## Crystals of space group I4/mmm compared by density and formation energy

Using the unnamed code at the r2SCAN+rVV10 level, we have calculated the density and formation energy of 7 crystals of space group I4/mmm, and the table below sets them side by side.

```
crystal      density (g/cm³)  formation energy (eV/atom)
Al8Co                  3.432                     −0.0556
Sc2BC2                 3.521                     −0.7679
Sr2Ti2P2OF2            4.248                     −2.6849
Sc2GaC2                4.470                     −0.5510
Ba3Lu2O6               7.294                     −3.3408
Ni4AgSn2Sb             8.620                      0.2431
NiPdSn                 9.933                     −0.2559
```

Of the crystals in the table, NiPdSn has the highest density, 9.933 g/cm³, and Al8Co the lowest, 3.432 g/cm³. Setting the density beside the formation energy, we see no recognizable trend in the values of this table.